### Densities of states near the Fermi level for a set of crystals of space group P-6m2

Please find below the densities of states near the Fermi level of 14 crystals of space group P-6m2, which I calculated with LDA in VASP. For the structures themselves, I relied on an earlier relaxation with r2SCAN. The mean atomic mass is simply derived from the formula and is not a calculated result.

| crystal | DOS within 0.2 eV of the Fermi level (states/eV per atom) | mean atomic mass (u) |
|---|---|---|
| Ta2NbN3 | 0.07 | 82.80 |
| Ta2VN3 | 0.09 | 75.81 |
| In2CdSnO6 | 0.10 | 55.68 |
| MgIn2SnO6 | 0.24 | 46.86 |
| In2CuSnO6 | 0.25 | 50.79 |
| ZrTiN2 | 0.29 | 41.78 |
| Ta2WN3 | 0.36 | 97.96 |
| Ta2MoN3 | 0.39 | 83.31 |
| ZrBeB | 0.39 | 37.02 |
| Cu7Rh | 0.41 | 68.47 |
| InAgPb2 | 0.46 | 159.27 |
| PtRu9 | 0.87 | 110.47 |
| TiCo6Mo | 1.00 | 62.18 |
| Co4NiGe | 1.45 | 61.18 |

In the table, Co4NiGe has the highest density of states near the Fermi level and Ta2NbN3 the lowest density of states near the Fermi level, with values of 1.45 states/eV per atom and 0.07 states/eV per atom respectively. The mean atomic mass does not follow the density of states near the Fermi level in any clear way here.